Below are 14 sheets that contain tantalum with their density of states near the Fermi level and work function, as calculated using GPAW with LDA. Relaxation of the crystal structures had been carried out with PBE+D3(BJ) beforehand.

| crystal | form | DOS within 0.2 eV of the Fermi level (states/eV per atom) | work function (eV) |
|---|---|---|---|
| TaSe2 | parallel, Se over a hollow | 0.80 | 5.67 |
| TaS2 | turned 180°, S over S | 0.76 | 6.20 |
| TaTe2 | 3 layers | 0.64 | 4.70 |
| TaMoSe4 | single layer | 0.61 | 5.65 |
| TaWSe4 | 2 layers | 0.55 | 5.61 |
| Ta2WS6 | 2 layers | 0.55 | 6.17 |
| TaSnSe4 | single layer | 0.45 | 5.48 |
| TaSnSe2S2 | 2 layers | 0.39 | 5.64 |
| ZrTaS4 | 4 layers | 0.37 | 5.52 |
| HfTaSe4 | single layer | 0.37 | 5.09 |
| Ta2SiS2 | parallel, S over S | 0.36 | 5.36 |
| TaBiSe4 | single layer | 0.27 | 5.72 |
| TaBiSe2S2 | 2 layers | 0.24 | 5.78 |
| Ta2PdS6 | 2 layers | 0.16 | 5.85 |

Work function ranges from 4.70 eV for TaTe2 up to 6.20 eV for TaS2. In this set, knowing the work function of a crystal says little about its density of states near the Fermi level. TaSe2 and TaSnSe2S2 have nearly the same work function (5.67 eV and 5.64 eV) but clearly different densities of states near the Fermi level (0.80 states/eV per atom and 0.39 states/eV per atom). Splitting the table, the 7 crystals that contain sulfur average 5.79 eV in work function, while the remaining ones average 5.42 eV.